Computed density of states near the Fermi level, work function, surface energy and mean nearest-neighbour distance of films with (001) faces

This table lists the density of states near the Fermi level, work function, surface energy and mean nearest-neighbour distance of 18 films with (001) faces. All values were calculated with PBEsol in Quantum ESPRESSO.

| crystal | crystal structure | film | DOS within 0.2 eV of the Fermi level (states/eV per atom) | work function (eV) | surface energy (J/m²) | mean nearest-neighbour distance (Å) |
|---|---|---|---|---|---|---|
| HfN(001) | rock salt | 13.6 Å | 0.3 | 2.38 | 1.69 | 2.1995 |
| ZrTi4N5(001) | Immm | 22.7 Å | 0.4 | 3.05 | 2.94 | 2.0784 |
| Zr2N(001) | rutile | 6.6 Å | 0.9 | 3.12 | 2.44 | 2.1326 |
| Li(001) | fcc | 15.1 Å | 0.5 | 3.18 | 0.52 | 3.0475 |
| Ti2N(001) | rutile | 6.0 Å | 1.1 | 3.20 | 2.99 | 1.9657 |
| Nb2CrCN2(001) | Immm | 18.4 Å | 0.5 | 3.51 | 2.02 | 2.0895 |
| W3Mo2(001) | C2/m | 5.0 Å | 1.0 | 3.91 | 3.68 | 2.5835 |
| Ta2VC3(001) | Immm | 9.2 Å | 0.6 | 4.01 | 3.82 | 2.1081 |
| Ta2WSi6(001) | C222 | 6.5 Å | 0.8 | 4.13 | 2.51 | 2.5607 |
| ScC(001) | rock salt | 18.5 Å | 0.7 | 4.26 | 1.49 | 2.2908 |
| RuO2(001) | rutile | 6.2 Å | 0.6 | 4.47 | 1.97 | 1.8552 |
| WMo2Si2Ge4(001) | C2/m | 12.5 Å | 0.5 | 4.52 | 1.67 | 2.5925 |
| Fe2SiGe(001) | P2_1 | 4.5 Å | 0.7 | 4.58 | 2.08 | 2.3045 |
| Co(001) | fcc | 12.1 Å | 1.1 | 4.81 | 2.98 | 2.4239 |
| CrFe2(001) | Fmmm | 5.9 Å | 1.2 | 4.86 | 2.98 | 2.3876 |
| NbPS(001) | Immm | 17.8 Å | 0.4 | 5.09 | 1.42 | 2.4389 |
| Au(001) | fcc | 22.4 Å | 0.3 | 5.23 | 1.21 | 2.8763 |
| PdF2(001) | rutile | 3.5 Å | 0.5 | 5.47 | 0.59 | 1.9290 |

Sort the crystals by the mean nearest-neighbour distance, and the surface energy shows no clear pattern.